For 6 sheets that contain tellurium, energy above the bulk, net spin moment per atom and mean nearest-neighbour distance were calculated with PBE+D3(BJ), using VASP 6.6.1. The results are collected below.

```
crystal            form  energy above the bulk (J/m²)  net moment per atom (μB)  mean nearest-neighbour distance (Å)
MnInBiTe4  single layer                         0.461                     0.707                               2.9082
MnFeTeSe       3 layers                         0.640                     0.932                               2.4325
TiVTe2Se2      2 layers                         0.629                     0.221                               2.5720
Fe2TeSe    single layer                         0.561                     0.925                               2.4335
NbFeTe3        2 layers                         0.576                     0.381                               2.6569
VFeTe2S2       2 layers                         0.713                     0.160                               2.3965
```

- A higher energy above the bulk tends to come with a smaller mean nearest-neighbour distance.
- The trend does not always hold. TiVTe2Se2 has a higher energy above the bulk than Fe2TeSe (0.629 J/m² against 0.561 J/m²), yet its mean nearest-neighbour distance is larger: 2.5720 Å compared with 2.4335 Å.
- The highest energy above the bulk belongs to VFeTe2S2 with 0.713 J/m², the lowest energy above the bulk to MnInBiTe4 with 0.461 J/m².